Calculated distance to the site's neighbours and change in volume per atom of germanium-doped crystals

The distance to the site's neighbours and change in volume per atom listed here for 10 germanium-doped crystals are calculated values. We obtained them with CHGNet 0.3.0+D3(BJ) in the chgnet package.

| crystal | crystal structure | defect | mean distance to neighbours (Å) | change in volume (%) |
|---|---|---|---|---|
| BaCd2P2 | P-3m1 | Ge-doped, cell of 30 atoms | 2.72 | 0.8 |
| Ga4Te3S | P3m1 | Ge-doped, −2% biaxial strain in the (0001) plane, cell of 32 atoms | 2.65 | -0.1 |
| InSe | P6_3/mmc | Ge-doped, −4.5% biaxial strain in the (0001) plane, cell of 32 atoms | 2.54 | -0.7 |
| Zn3P2 | P4_2/nmc | Ge-doped, cell of 40 atoms | 2.50 | 0.5 |
| Ga4SeS3 | P3m1 | Ge-doped, cell of 32 atoms | 2.45 | 0.6 |
| SiS2 | CdI2 type | Ge-doped, cell of 27 atoms | 2.38 | 1.5 |
| Si4SnC5 | R3m | Ge-doped, cell of 30 atoms | 1.98 | 1.2 |
| AlGaO3 | R32 | Ge-doped, cell of 40 atoms | 1.94 | 1.2 |
| AlGaB4N6 | Pm | Ge-doped, cell of 24 atoms | 1.82 | 6.6 |
| In2Si2O7 | C2/m | Ge-doped, cell of 33 atoms | 1.75 | 1.5 |

Ge-doped AlGaB4N6 has the largest change in volume per atom in the table, at 6.6 %. The smallest change in volume per atom belongs to Ge-doped InSe, at -0.7 %. As a rule, the distance to the site's neighbours is smaller where the change in volume per atom is larger. This is a tendency, not a strict law. Compare Ge-doped BaCd2P2 with Ge-doped InSe. Although Ge-doped BaCd2P2 has the larger change in volume per atom (0.8 %, against -0.7 %), its distance to the site's neighbours of 2.72 Å is larger than the 2.54 Å of Ge-doped InSe. Ge-doped SiS2 and Ge-doped AlGaO3 also go against the tendency. The change in volume per atom of Ge-doped SiS2 is 1.5 % and that of Ge-doped AlGaO3 is 1.2 %, while their distances to the site's neighbours are 2.38 Å and 1.94 Å, so the distance to the site's neighbours of Ge-doped SiS2 is larger.